# The energy above the bulk, mean nearest-neighbour distance and band gap of sheets that contain tellurium

This table gives the energy above the bulk, mean nearest-neighbour distance and band gap of 6 sheets that contain tellurium. The figures were calculated, using PBEsol+D3 within SIESTA 5.4.2.

| crystal | form | energy above the bulk (J/m²) | mean nearest-neighbour distance (Å) | band gap (eV) |
|---|---|---|---|---|
| Sn4Te3SeS4 | 2 layers | 0.5 | 2.716 | 0.000 |
| Bi2Sb2Te3Se3 | 2 layers | 0.5 | 2.914 | 0.471 |
| Bi2Te3 | 2 layers | 0.5 | 3.096 | 0.529 |
| GaTe | 2 layers | 0.3 | 2.550 | 0.946 |
| In2TeSe | single layer | 0.4 | 2.737 | 1.246 |
| Ga2TeSe | single layer | 0.4 | 2.500 | 1.403 |

There is a tendency, rather than a strict rule, for a larger mean nearest-neighbour distance to accompany a higher energy above the bulk. One case running against this is GaTe, whose mean nearest-neighbour distance (2.550 Å) exceeds that of Ga2TeSe (2.500 Å) while its energy above the bulk (0.3 J/m²) is lower than that of Ga2TeSe (0.4 J/m²). Of the crystals listed, Bi2Te3 has the largest mean nearest-neighbour distance (3.096 Å) and Ga2TeSe the smallest (2.500 Å).